## Calculated elastic constant C12, c-axis lattice thermal conductivity at 300 K and estimated Vickers hardness for crystals that contain gallium

For 12 crystals that contain gallium, the table reports the elastic constant C12, c-axis lattice thermal conductivity at 300 K and estimated Vickers hardness. These are calculated values: VASP was used with PBEsol throughout.

| crystal | structure | C12 (GPa) | c-axis lattice thermal conductivity at 300 K (W/(m K)) | estimated Vickers hardness (GPa) |
|---|---|---|---|---|
| GaInN2 | I-42d | 130.01 | 58 | 11 |
| GaBPN | P3m1 | 79.39 | 92 | 18 |
| Al2Ga3InN6 | P-4m2 | 56.94 | 36 | 14 |
| Al2GaAs2P | P3m1 | 48.07 | 22 | 6 |
| Ga2InP3 | P3m1 | 45.69 | 30 | 7 |
| Al2GaInSb4 | P3m1 | 35.17 | 9 | 4 |
| Al2GaP3 | I-4m2 | 34.79 | 30 | 7 |
| GaB2P3 | I-4m2 | 34.65 | 42 | 15 |
| AlGaIn2Sb4 | R3m | 31.80 | 9 | 4 |
| Al2GaAs2P | I-4m2 | 30.57 | 21 | 6 |
| GaIn2AsP2 | I-4m2 | 28.92 | 13 | 5 |
| Al2GaSb3 | I-4m2 | 22.14 | 25 | 4 |

Looking at the c-axis lattice thermal conductivity at 300 K and the estimated Vickers hardness side by side, the two tend to rise together. Not every pair follows the trend. Al2GaSb3, whose c-axis lattice thermal conductivity at 300 K is higher than that of Al2GaAs2P (I-4m2) (25 W/(m K) versus 21 W/(m K)), has an estimated Vickers hardness of 4 GPa, which is lower than the 6 GPa found for Al2GaAs2P (I-4m2). Averaged over the 3 crystals that contain nitrogen, the estimated Vickers hardness is 14 GPa. For the remaining crystals the mean is 6 GPa.